## Tabulated surface energy and mean nearest-neighbour distance for films with (001) faces that contain iron

Each of the 15 films with (001) faces that contain iron in the table has been treated with PET-OMat-S in UPET, and the surface energy and mean nearest-neighbour distance given there are the results of these calculations.

```
crystal        crystal structure    film  surface energy (J/m²)  mean nearest-neighbour distance (Å)
KFeSe2(001)                 C2/c   7.8 Å                    0.4                                 2.55
FeSbTe(001)               P2_1/c  17.6 Å                    0.7                                 2.50
FeSe2(001)                  Pa-3  11.4 Å                    0.8                                 2.34
FeCo2Se4(001)               C2/m  16.1 Å                    0.9                                 2.31
Fe2TeO6(001)            P4_2/mnm  13.4 Å                    1.3                                 1.96
CeFeNiSi(001)               Cmcm   4.0 Å                    1.5                                 2.24
Ga3Fe(001)              P4_2/mnm  16.4 Å                    1.5                                 2.40
Fe2CoNi(001)                Cmcm   4.1 Å                    2.0                                 2.37
FeCo(001)                   Imma   7.9 Å                    2.3                                 2.41
FeNi2(001)                I4/mmm  21.2 Å                    2.3                                 2.48
Fe(001)                      fcc   5.5 Å                    2.5                                 2.44
FeCo4Ni4(001)             I4/mmm   5.2 Å                    2.5                                 2.46
Fe2Ni(001)                I4/mmm  11.1 Å                    2.5                                 2.48
FeCo4(001)                  C2/m   5.3 Å                    2.6                                 2.41
Fe3Co2(001)               I4/mmm  14.1 Å                    2.7                                 2.44
```

In this set, knowing the surface energy of a crystal says little about its mean nearest-neighbour distance. Of the crystals listed, KFeSe2(001) has the largest mean nearest-neighbour distance, at 2.55 Å, and Fe2TeO6(001) the smallest, at 1.96 Å.